## Band gaps of crystals of space group P-4m2

Below you'll find 13 crystals of space group P-4m2 with their band gaps. These are calculated values. The method was RPBE, run in Quantum ESPRESSO. The crystal structures had been relaxed beforehand with PBEsol, a different method from the one used here. The mean atomic mass is not a result of the calculations. It follows from the formula.

| crystal | mean atomic mass (u) | band gap (eV) |
|---|---|---|
| AlB3P4 | 23 | 0.48 |
| MgZnO2 | 30 | 2.16 |
| B3SbP4 | 35 | 0.00 |
| Ga3AlN4 | 37 | 2.39 |
| Zr3NbO8 | 41 | 0.00 |
| AlGa3P4 | 45 | 1.70 |
| TaAlO4 | 45 | 3.20 |
| Zr3HfO8 | 48 | 4.22 |
| HfSn3O8 | 55 | 1.53 |
| ZrHfO4 | 56 | 4.39 |
| Ga3AlAs4 | 67 | 0.95 |
| ZnHgO2 | 74 | 0.00 |
| AlGa3Sb4 | 90 | 0.45 |

I see no clear relation between mean atomic mass and band gap in this table. For the 3 crystals that contain hafnium, I get a mean band gap of 3.38 eV. The remaining ones give 1.13 eV. With 55 u and 56 u, HfSn3O8 and ZrHfO4 are close in mean atomic mass. In band gap they are not, at 1.53 eV against 4.39 eV.

Measured band gaps are usually larger than those calculated with RPBE.